Table of distance to the site's neighbours, density of states near the Fermi level, substitution energy and change in volume per atom for zinc-doped crystals that contain silicon

The table below gives distance to the site's neighbours, density of states near the Fermi level, substitution energy and change in volume per atom for 17 zinc-doped crystals that contain silicon, all calculated with r2SCAN using the unnamed code.

| crystal | crystal structure | defect | mean distance to neighbours (Å) | DOS within 0.4 eV of the Fermi level (states/eV per atom) | substitution energy (eV) | change in volume (%) |
|---|---|---|---|---|---|---|
| VMo4Si2Ge | I4/mcm | Zn-doped, cell of 32 atoms | 2.61 | 0.6 | -0.1 | -0.209 |
| HfNi2Si2 | I4/mmm | Zn-doped, cell of 25 atoms | 2.33 | 0.6 | 1.6 | 0.669 |
| TiPt3Si4 | Pm | Zn-doped, cell of 32 atoms | 2.67 | 0.4 | 0.2 | 0.345 |
| VSi2 | P6_422 | Zn-doped, cell of 27 atoms | 2.58 | 0.4 | 1.0 | 0.806 |
| TiSiGe | F222 | Zn-doped, cell of 36 atoms | 2.74 | 0.4 | 0.7 | 0.711 |
| AlCo2Si2 | P-3m1 | Zn-doped, cell of 45 atoms | 2.38 | 0.4 | 1.0 | 0.050 |
| ThRhSi3 | I4mm | Zn-doped, cell of 25 atoms | 2.55 | 0.3 | 0.3 | 0.495 |
| NiSi | Pmmn | Zn-doped, cell of 32 atoms | 2.53 | 0.3 | 2.4 | 1.592 |
| Co3PdSi3Ge | R3 | Zn-doped, cell of 32 atoms | 2.63 | 0.3 | -0.8 | -0.306 |
| Pt2Si | I4/mmm | Zn-doped, cell of 24 atoms | 2.70 | 0.3 | 1.6 | 0.241 |
| NiPdSi2 | Pmn2_1 | Zn-doped, cell of 32 atoms | 2.56 | 0.3 | 0.0 | 0.112 |
| Co2PdPtSi4 | Pm | Zn-doped, cell of 32 atoms | 2.58 | 0.3 | 2.0 | 1.390 |
| CoNi4Si10 | Immm | Zn-doped, cell of 30 atoms | 2.45 | 0.3 | 3.5 | 3.091 |
| LaCu2Si2 | I4/mmm | Zn-doped, cell of 25 atoms | 2.49 | 0.2 | 0.1 | 0.710 |
| CoSi2 | fluorite | Zn-doped, cell of 24 atoms | 2.45 | 0.2 | 2.1 | 2.346 |
| W4Si7Ge | Amm2 | Zn-doped, cell of 36 atoms | 2.65 | 0.2 | 0.8 | 0.376 |
| WSi2 | I4/mmm | Zn-doped, cell of 27 atoms | 2.66 | 0.2 | 4.0 | 1.045 |

Of all entries, Zn-doped WSi2 has the highest substitution energy, at 4.0 eV, and Zn-doped Co3PdSi3Ge has the lowest, at -0.8 eV. Crystals with a higher substitution energy mostly have a larger change in volume per atom as well, though not in every case. One exception is Zn-doped AlCo2Si2: its substitution energy is higher than that of Zn-doped LaCu2Si2 (1.0 eV against 0.1 eV), yet its change in volume per atom is smaller (0.050 % against 0.710 %). The 4 crystals that contain germanium have a mean substitution energy of 0.1 eV. The others average 1.5 eV.

Defect energies are for neutral defects, with atoms exchanged with the pure elements.